**Results for crystals of three elements: minimum direct gaps**

My calculations with PW91 in GPAW 26.7.0 gave the minimum direct gaps of the 12 crystals of three elements shown in the table. For the geometry of each crystal I used structures relaxed earlier with PBEsol. I added the mean atomic mass for comparison. It is taken from the formula and is not an output of the calculations.

| crystal | mean atomic mass (u) | minimum direct gap (eV) |
|---|---|---|
| CuTe2I (P2_1/c) | 111.4 | 0.786 |
| InTlS2 (P6_3/mmc) | 95.8 | 1.164 |
| BaPbO3 (Imma) | 78.5 | 0.268 |
| PbZrO3 (P4mm) | 69.3 | 2.647 |
| BaZrS3 (P3m1) | 64.9 | 1.514 |
| Sn4SeS7 (R3m) | 64.9 | 0.917 |
| AlInP2 (Pmn2_1) | 50.9 | 1.564 |
| SiTe2O6 (P2_1/c) | 42.1 | 3.575 |
| AlInO3 (R-3c) | 38.0 | 2.197 |
| MgZn3O4 (Pm) | 35.6 | 1.357 |
| LiGaO2 (Pna2_1) | 27.2 | 3.437 |
| Al3GaO6 (R3) | 24.7 | 4.950 |

Of all the crystals in the table, Al3GaO6 has the largest minimum direct gap (4.950 eV) and BaPbO3 the smallest (0.268 eV). In general I found that a larger minimum direct gap goes together with a lower mean atomic mass, but not in every case. An example that breaks the pattern is PbZrO3 compared with MgZn3O4. Its minimum direct gap (2.647 eV) is larger than that of MgZn3O4 (1.357 eV), and still its mean atomic mass (69.3 u) is higher than the 35.6 u of MgZn3O4. For the 7 crystals that contain oxygen, I got a mean minimum direct gap of 2.633 eV, compared with 1.189 eV for all other crystals in the table.